**The lattice parameter a and minimum optical phonon frequency of crystals of space group Pm-3m that contain carbon from calculation**

For 15 crystals of space group Pm-3m that contain carbon, the lattice parameter a and minimum optical phonon frequency given below were calculated with PBEsol in VASP.

```
crystal  a (Å)  min. optical phonon at Γ (cm⁻¹)
Ca3TeC   4.959                             76.0
Hf3TaC4  4.558                            153.3
Sc3ZnC   4.461                            111.6
Mg3TeC   4.460                            116.1
TaMo3C4  4.363                            −68.5
Ta3InC   4.306                            117.8
ZrV3C4   4.280                            175.7
TaV3C4   4.225                            192.0
NdRh3C   4.144                             49.2
Ti3AuC   4.134                            125.8
ScRh3C   4.046                            131.1
CaC6     3.917                           −821.8
Mn3AlC   3.759                            211.5
AlNi3C   3.730                            110.9
AlCo3C   3.680                            188.2
```

At the top of the lattice parameter a scale stands Ca3TeC with 4.959 Å, at the bottom AlCo3C with 3.680 Å. Between the minimum optical phonon frequency and the lattice parameter a of these crystals there is no clear connection. The 3 crystals that contain aluminium have a mean lattice parameter a of 3.723 Å, the others one of 4.321 Å.

The phonon frequencies listed here follow the usual convention: imaginary frequencies appear as negative values, and their presence means the structure is not stable as given.